## Computed formation energy and density of states near the Fermi level for a set of crystals of space group Amm2 that contain ruthenium

We calculated the formation energy and density of states near the Fermi level of 7 crystals of space group Amm2 that contain ruthenium with PBEsol as implemented in Quantum ESPRESSO 7.5, and the values are collected in the table. The values of mean atomic mass were taken from the formulas and were not part of the computed results.

<table>
<tr><th>crystal</th><th>mean atomic mass (u)</th><th>formation energy (eV/atom)</th><th>DOS within 0.2 eV of the Fermi level (states/eV per atom)</th></tr>
<tr><td>RuWO5</td><td>52</td><td>−1.62</td><td>0.245</td></tr>
<tr><td>Al3CoRhRu</td><td>57</td><td>−0.79</td><td>0.275</td></tr>
<tr><td>RuPbSeO3</td><td>73</td><td>−0.65</td><td>0.626</td></tr>
<tr><td>Nb2VRu3Si3</td><td>69</td><td>−0.63</td><td>0.819</td></tr>
<tr><td>IrRu5WMo</td><td>122</td><td>−0.15</td><td>0.842</td></tr>
<tr><td>Co4Ru2WMo</td><td>90</td><td>−0.08</td><td>0.770</td></tr>
<tr><td>Ru3CN2</td><td>57</td><td>0.60</td><td>0.698</td></tr>
</table>

Of the crystals in the table, Ru3CN2 had the highest formation energy (0.60 eV/atom) and RuWO5 the lowest formation energy (−1.62 eV/atom). On the whole, the density of states near the Fermi level and the formation energy rose together: crystals whose density of states near the Fermi level was higher mostly also had a higher formation energy. The trend was broken by Nb2VRu3Si3 and Ru3CN2: although the density of states near the Fermi level was higher for Nb2VRu3Si3 (0.819 states/eV per atom) than for Ru3CN2 (0.698 states/eV per atom), the formation energy of Nb2VRu3Si3 was lower, at −0.63 eV/atom against 0.60 eV/atom.

These calculations did not establish whether every crystal listed can be synthesised. Some are known only as hypothetical structures.